The band gap, electron affinity and ionisation energy of 13 films with (11-20) faces were obtained from PBEsol calculations performed with Quantum ESPRESSO and are collected in the table.

| crystal | crystal structure | film | band gap (eV) | electron affinity (eV) | ionisation energy (eV) |
|---|---|---|---|---|---|
| YScN2(11-20) | – | 8 Å, Sc at the surface | 1.222 | 1.82 | 3.044 |
| Y4SeC2S(11-20) | – | 7 Å, S at the surface | 0.752 | 2.47 | 3.220 |
| ScAlN2(11-20) | R-3m | 6.1 Å | 1.203 | 2.65 | 3.858 |
| CaZn2Sb2(11-20) | P-3m1 | 8.8 Å | 0.716 | 3.29 | 4.010 |
| AlN(11-20) | P6_3/mmc | 16.5 Å | 2.067 | 2.54 | 4.607 |
| Pb2SeS(11-20) | P3m1 | 6.3 Å | 0.455 | 4.18 | 4.640 |
| MnCdTe2(11-20) | P3m1 | 9.0 Å | 0.469 | 4.34 | 4.806 |
| NaAlO2(11-20) | R-3m | 7.2 Å | 2.855 | 2.03 | 4.889 |
| MnHgSeS(11-20) | P3m1 | 6.2 Å | 0.272 | 4.65 | 4.925 |
| GaIn4As5(11-20) | R3m | 8.5 Å | 0.890 | 4.04 | 4.934 |
| SiC(11-20) | wurtzite | 9.2 Å, H-capped | 2.691 | 2.39 | 5.082 |
| AlGaInN3(11-20) | P3m1 | 9.8 Å | 1.030 | 4.36 | 5.387 |
| MgCd2S3(11-20) | P3m1 | 8.2 Å | 2.092 | 4.08 | 6.170 |

Where the electron affinity is larger, the band gap is mostly smaller. A departure from this tendency is seen for MgCd2S3(11-20) and Y4SeC2S(11-20). Although the electron affinity of MgCd2S3(11-20) (4.08 eV) is larger than that of Y4SeC2S(11-20) (2.47 eV), its band gap is larger, at 2.092 eV against 0.752 eV. For the 3 entries that contain selenium, the band gap averages 0.493 eV. The remaining entries average 1.524 eV.